What follows is a table of 11 crystals with the rutile structure, each given with its lattice parameter c and mean nearest-neighbour distance. None of these figures was measured: they come from calculations with r2SCAN+D3(BJ), carried out in VASP 6.6.1.

<table>
<tr><th>crystal</th><th>c (Å)</th><th>mean nearest-neighbour distance (Å)</th></tr>
<tr><td>CS2</td><td>5.811</td><td>1.5466</td></tr>
<tr><td>Se2C</td><td>5.873</td><td>1.6927</td></tr>
<tr><td>CuO2</td><td>2.946</td><td>1.8866</td></tr>
<tr><td>MoO2</td><td>3.191</td><td>1.9950</td></tr>
<tr><td>SnO2</td><td>3.204</td><td>2.0553</td></tr>
<tr><td>TeCl2</td><td>3.719</td><td>2.6289</td></tr>
<tr><td>Na2S</td><td>4.396</td><td>2.6633</td></tr>
<tr><td>SI2</td><td>3.761</td><td>2.6911</td></tr>
<tr><td>TeBr2</td><td>3.858</td><td>2.7807</td></tr>
<tr><td>TeI2</td><td>4.094</td><td>2.9862</td></tr>
<tr><td>Cs2S</td><td>5.561</td><td>3.3961</td></tr>
</table>

In this table, the lattice parameter c and the mean nearest-neighbour distance show no clear relation to each other. The sequence TeCl2 3.719 Å, TeBr2 3.858 Å, TeI2 4.094 Å exchanges one element for the next one down its group, and the lattice parameter c increases steadily along the way.